## Results for films with (11-20) faces: ionisation energy and minimum direct gap

This table collects ionisation energy and minimum direct gap for 7 films with (11-20) faces, all obtained from rev-vdW-DF2 calculations in VASP 6.6.1. The crystal structures were relaxed beforehand with a different method, PBEsol.

| crystal | crystal structure | film | ionisation energy (eV) | minimum direct gap (eV) |
|---|---|---|---|---|
| SnPbSeS(11-20) | R3m | 4.2 Å | 4.857 | 1.402 |
| KYF4(11-20) | R-3m | 5.9 Å | 8.055 | 6.057 |
| Al4C3(11-20) | R-3m | 6.7 Å | 4.958 | 1.654 |
| NbCuO3(11-20) | R-3c | 10.3 Å | 5.845 | 0.927 |
| ScInSe3(11-20) | P6_3/mmc | 8.6 Å | 5.396 | 0.992 |
| AlInO3(11-20) | R3c | 10.3 Å | 6.857 | 1.847 |
| Si2GeC(11-20) | P3m1 | 3.5 Å | 4.847 | 0.266 |

Crystals with a higher ionisation energy mostly have a larger minimum direct gap as well. One exception is NbCuO3(11-20) against SnPbSeS(11-20): NbCuO3(11-20) has the higher ionisation energy (5.845 eV against 4.857 eV), yet its minimum direct gap is smaller (0.927 eV against 1.402 eV).